Here we collect calculated values of the elastic constant C13 and elastic constant C44 for 11 crystals that contain molybdenum. Every value comes from PET-OMAD-S calculations run in UPET.

```
crystal            C13 (GPa)  C44 (GPa)
HfTiMoN3 (P3m1)        234.4        159
HfMoN2 (P-3m1)         226.3        184
Ru11Mo (R32)           193.7        164
ZrNb2MoN4 (P-3m1)      188.6        180
HfMoN2 (P4/mmm)        159.6         95
TiMoSi2 (P-6m2)        159.3        159
ZrTa2MoC2 (P3m1)       127.7         48
ZrMoN2 (P4/mmm)        126.6         83
MoSn2 (P6_222)          90.2         62
InMo3Te3 (P6_3/m)       18.8         25
ZrMoTe8 (P422)          11.2          5
```

Of the crystals listed, HfTiMoN3 has the highest elastic constant C13 (234.4 GPa) and ZrMoTe8 the lowest (11.2 GPa). As a general trend, a crystal with a higher elastic constant C13 tends to have a higher elastic constant C44 too.

One case running against this is HfTiMoN3, whose elastic constant C13 (234.4 GPa) exceeds that of ZrNb2MoN4 (188.6 GPa) while its elastic constant C44 (159 GPa) is lower than that of ZrNb2MoN4 (180 GPa). The 3 crystals that contain hafnium have a mean elastic constant C13 of 206.8 GPa, the others a mean of 114.5 GPa.